Computed minimum optical phonon frequency and elastic constant C44 for a set of crystals of four elements

We calculated the minimum optical phonon frequency and elastic constant C44 of 14 crystals of four elements with PBE+D3 as implemented in SIESTA, and the values are collected in the table.

| crystal | min. optical phonon at Γ (cm⁻¹) | C44 (GPa) |
|---|---|---|
| Sb2TeSeS (R3m) | 52 | 28.0 |
| MgZnPF (P-6m2) | 100 | 26.2 |
| Mg2CdHg2S5 (I-4m2) | 22 | 21.5 |
| Li2Ag2TeSe (P4mm) | 53 | 7.5 |
| Sb2IBrO2 (P4mm) | 23 | 2.8 |
| AlGaSbP (P3m1) | 60 | 28.3 |
| AlGaSbAs (P3m1) | 50 | 26.7 |
| Ba2ZnHgO4 (P4/mmm) | 53 | 3.1 |
| BiSbTe2Se (R3m) | 48 | 35.0 |
| Na2Ag2TeSe (P4mm) | 54 | 16.3 |
| Bi2IBrO2 (P4mm) | 54 | 16.9 |
| NaAgBrCl (R3m) | 68 | 10.2 |
| K2Ag2TeSe (P4mm) | 21 | 8.3 |
| BaCaCl2F2 (R3m) | 31 | 5.1 |

The highest minimum optical phonon frequency in the set belonged to MgZnPF, at 100 cm⁻¹, while K2Ag2TeSe had the lowest minimum optical phonon frequency, at 21 cm⁻¹. The data gave no indication that the elastic constant C44 and the minimum optical phonon frequency were related. Although the elastic constant C44 of MgZnPF (26.2 GPa) was close to that of AlGaSbAs (26.7 GPa), the minimum optical phonon frequency differed markedly, at 100 cm⁻¹ against 50 cm⁻¹.